This memo covers 7 films with (110) faces. For each one the table gives the electron affinity and ionisation energy, calculated with LDA in CP2K 2026.2. I did not relax the structures in this step. They had been relaxed with PBEsol beforehand.

```json
[
  {"crystal": "In2Ge2O7(110)", "crystal structure": "C2/m", "film": "15.7 Å", "electron affinity (eV)": 6.195, "ionisation energy (eV)": 7.668},
  {"crystal": "GaP(110)", "crystal structure": "zinc blende", "film": "15.4 Å", "electron affinity (eV)": 4.434, "ionisation energy (eV)": 5.411},
  {"crystal": "Pb2TeSe(110)", "crystal structure": "Pmc2_1", "film": "16.1 Å", "electron affinity (eV)": 4.530, "ionisation energy (eV)": 4.796},
  {"crystal": "ScAlGaN3(110)", "crystal structure": "I4mm", "film": "6.5 Å", "electron affinity (eV)": 3.012, "ionisation energy (eV)": 4.502},
  {"crystal": "Sc3Ga2N5(110)", "crystal structure": "I4/mmm", "film": "4.4 Å", "electron affinity (eV)": 3.728, "ionisation energy (eV)": 4.213},
  {"crystal": "KTi2AlO6(110)", "crystal structure": "Amm2", "film": "6.4 Å", "electron affinity (eV)": 3.592, "ionisation energy (eV)": 4.077},
  {"crystal": "ScN(110)", "crystal structure": "rock salt", "film": "12.7 Å", "electron affinity (eV)": 3.581, "ionisation energy (eV)": 3.619}
]
```

Crystals with a higher ionisation energy tend to have a larger electron affinity as well, though not in every case. An example against the trend: ScAlGaN3(110) has a higher ionisation energy than KTi2AlO6(110), 4.502 eV compared with 4.077 eV, and still a smaller electron affinity, 3.012 eV compared with 3.592 eV.